The table below lists the mean nearest-neighbour distance and elastic constant C33 of 10 crystals that contain nitrogen, calculated with PET-OMAD-S in UPET.

| crystal | structure | mean nearest-neighbour distance (Å) | C33 (GPa) |
|---|---|---|---|
| ScAlB2N4 | P3m1 | 1.67 | 506 |
| AlInB2N4 | P3m1 | 1.69 | 615 |
| ZrSi5N8 | I-4 | 1.76 | 257 |
| InAlN2 | P4/nmm | 2.04 | 314 |
| Zr3Sn3N8 | R3 | 2.05 | 157 |
| Ga5SbN4 | I-4m2 | 2.06 | 180 |
| TiTaNbN3 | P3m1 | 2.14 | 393 |
| MgZr2BrN3 | P4/mmm | 2.24 | 232 |
| RbAu3IN | P3m1 | 2.40 | 14 |
| Zr4Al2CN | P-3m1 | 2.44 | 224 |

As a rule, the larger the mean nearest-neighbour distance, the lower the elastic constant C33, though not without exceptions. Not every pair follows this. For MgZr2BrN3 and Zr3Sn3N8 the mean nearest-neighbour distance is 2.24 Å and 2.05 Å, and the elastic constant C33 is 232 GPa and 157 GPa, so MgZr2BrN3 has the larger mean nearest-neighbour distance but the higher elastic constant C33.

Whether all of these crystals can be made is beyond what such calculations show, and some are only known on paper.